### Work function and density of states near the Fermi level in films with (001) faces

The table lists the work function and density of states near the Fermi level of 7 films with (001) faces. All values were calculated with rVV10 in VASP 6.6.1. The geometries come from an earlier relaxation with r2SCAN.

| crystal | crystal structure | film | work function (eV) | DOS within 0.2 eV of the Fermi level (states/eV per atom) |
|---|---|---|---|---|
| ThB12(001) | Fm-3m | 11.3 Å | 5.09 | 0.3 |
| ReTe2(001) | Pa-3 | 13.1 Å | 4.72 | 0.6 |
| RhTe2(001) | Pa-3 | 12.9 Å | 4.63 | 0.5 |
| TiSi2(001) | Cmcm | 7.1 Å | 4.59 | 0.4 |
| MoO2(001) | P4_2/mnm | 6.7 Å | 4.33 | 0.2 |
| ThPd(001) | Pnma | 14.5 Å | 3.39 | 1.0 |
| Ti2NbN3(001) | I4/mmm | 6.4 Å | 3.31 | 0.4 |

The density of states near the Fermi level does not predict the work function here. No clear tendency is visible.